### Table of Young's modulus, elastic constant C44 and elastic constant C11 for crystals of space group P-43m

We list 16 crystals of space group P-43m in the table below. Each row shows the Young's modulus, elastic constant C44 and elastic constant C11 of one crystal. These values were computed with PET-OMAD-S in UPET 0.3.1.

| crystal | Young's modulus (GPa) | C44 (GPa) | C11 (GPa) |
|---|---|---|---|
| Na3LiBr4 | 5 | 2.4 | 16 |
| Na3LiI4 | 6 | 2.7 | 13 |
| Na3LiCl4 | 9 | 4.8 | 21 |
| Na2Ca3Te4 | 13 | 4.0 | 26 |
| Cs4TiSe4 | 16 | 5.1 | 24 |
| SrLi3GaTe4 | 17 | 3.9 | 46 |
| Rb4TiSe4 | 20 | 6.2 | 30 |
| Li3GaPbTe4 | 20 | 6.6 | 42 |
| Mg3Cu3Sb4 | 21 | 7.7 | 65 |
| K4TiSe4 | 23 | 7.1 | 34 |
| CaLi3GaTe4 | 41 | 16.5 | 54 |
| Cd3HgS4 | 45 | 24.9 | 72 |
| HfTi3C4 | 129 | 61.7 | 203 |
| Ga3InN4 | 212 | 114.0 | 233 |
| Ge3C5 | 436 | 219.0 | 415 |
| B4PN3 | 558 | 278.1 | 533 |

In most cases, the crystal with the higher elastic constant C44 also has the higher Young's modulus. Na3LiCl4 and SrLi3GaTe4 go against this tendency. The elastic constant C44 of Na3LiCl4 is higher, at 4.8 GPa against 3.9 GPa. Yet its Young's modulus is lower, at 9 GPa against 17 GPa. The highest Young's modulus belongs to B4PN3. The lowest Young's modulus belongs to Na3LiBr4. Going down the group in K4TiSe4 23 GPa, Rb4TiSe4 20 GPa, Cs4TiSe4 16 GPa, the Young's modulus decreases step by step.